For 10 crystals of two elements, the table shows the formation energy, volume per atom and density. These were obtained from PBEsol calculations in VASP 6.6.1. Unlike the other columns, the mean atomic mass comes from the formula alone.

```
crystal  structure  mean atomic mass (u)  formation energy (eV/atom)  volume per atom (Å³)  density (g/cm³)
Au4Mo         I4/m                176.77                        0.25                  16.6            17.72
AgAu          P3m1                152.42                       -0.03                  16.8            15.06
TaNb     CsCl type                136.93                        0.00                  17.6            12.93
SbTe         P-3m1                124.68                       -0.10                  31.1             6.66
RuTe2         Pnnm                118.76                       -0.35                  22.5             8.77
PdTe      wurtzite                117.01                       -0.10                  25.4             7.65
AlAg4         R-3m                 91.69                       -0.04                  16.4             9.27
MgPd3       I4/mmm                 85.89                       -0.45                  15.0             9.54
Sr3Li        Fm-3m                 67.45                        0.10                  45.6             2.45
SiGe3       P6_3mc                 61.49                        0.01                  21.9             4.66
```

As a tendency, the volume per atom is smaller in crystals whose density is higher. This does not hold for every pair. Compare Au4Mo with MgPd3. The density is higher for Au4Mo (17.72 g/cm³) than for MgPd3 (9.54 g/cm³). Still, the volume per atom of Au4Mo is larger, at 16.6 Å³ against 15.0 Å³. The higher density of Au4Mo comes from its heavier atoms. Their mean mass is 176.77 u, against 85.89 u for MgPd3. The larger volume per atom of Au4Mo does not offset this.